Calculations with PBE in ABINIT give the surface energy and work function listed below for 15 films with (100) faces.

| crystal | crystal structure | film | surface energy (J/m²) | work function (eV) |
|---|---|---|---|---|
| SnSiO4(100) | C2 | 10.0 Å | 1.29 | 6.90 |
| Pt3Te2Se4(100) | C2/m | 6.7 Å | 0.49 | 5.33 |
| RuTeSe(100) | Pmn2_1 | 3.9 Å | 0.78 | 4.77 |
| TiPtSi2(100) | Pmn2_1 | 4.0 Å | 1.12 | 4.62 |
| GaRu2P(100) | P2_1 | 9.5 Å | 1.88 | 4.52 |
| ZrInCuBi(100) | P4/nmm | 4.2 Å | 0.53 | 4.38 |
| TiAl2(100) | Cmmm | 5.9 Å | 1.73 | 4.18 |
| AlGa(100) | Aem2 | 18.3 Å | 0.67 | 4.16 |
| ZrTiSi2(100) | Pmn2_1 | 3.7 Å | 1.88 | 4.01 |
| InNi2Bi(100) | Pmn2_1 | 4.1 Å | 0.62 | 3.97 |
| InBi(100) | P4/nmm | 9.9 Å | 0.37 | 3.95 |
| TiTaS2(100) | Imm2 | 9.8 Å | 1.53 | 3.82 |
| ScNbSi2(100) | Pmn2_1 | 9.2 Å | 1.80 | 3.71 |
| HfSi(100) | Pnma | 6.9 Å | 2.38 | 2.90 |
| BaSi(100) | Cmcm | 10.1 Å | 0.75 | 2.77 |

The work function and the surface energy show no clear relation in this table. For TiAl2(100) and AlGa(100), the work function is nearly equal (4.18 eV and 4.16 eV), while the surface energy differs markedly (1.73 J/m² and 0.67 J/m²).